We calculated the elastic constant C11 and density of states near the Fermi level for 11 crystals of two elements and collected the results in the table below. The method was r2SCAN, and the program was GPAW.

| crystal | C11 (GPa) | DOS within 0.2 eV of the Fermi level (states/eV per atom) |
|---|---|---|
| SrPd2 (cubic Laves) | 124.8 | 0.36 |
| LiPd7 (Fm-3m) | 200.1 | 1.42 |
| NbS (I4_1md) | 333.2 | 0.55 |
| NaCd (CsCl type) | 18.8 | 0.42 |
| GaRu (CsCl type) | 340.1 | 0.83 |
| SnBi (rock salt) | 123.6 | 0.51 |
| NbIr3 (Cu3Au type) | 554.3 | 0.35 |
| LiHg (CsCl type) | 48.0 | 0.29 |
| Si7C (P-43m) | 196.5 | 0.04 |
| SiC (P3m1) | 512.0 | 0.16 |
| HfCd2 (cubic Laves) | 169.0 | 1.11 |

Of all the crystals, NbIr3 had the highest elastic constant C11 (554.3 GPa), while NaCd had the lowest (18.8 GPa). We looked for a trend between the density of states near the Fermi level and the elastic constant C11 and did not find one in this table.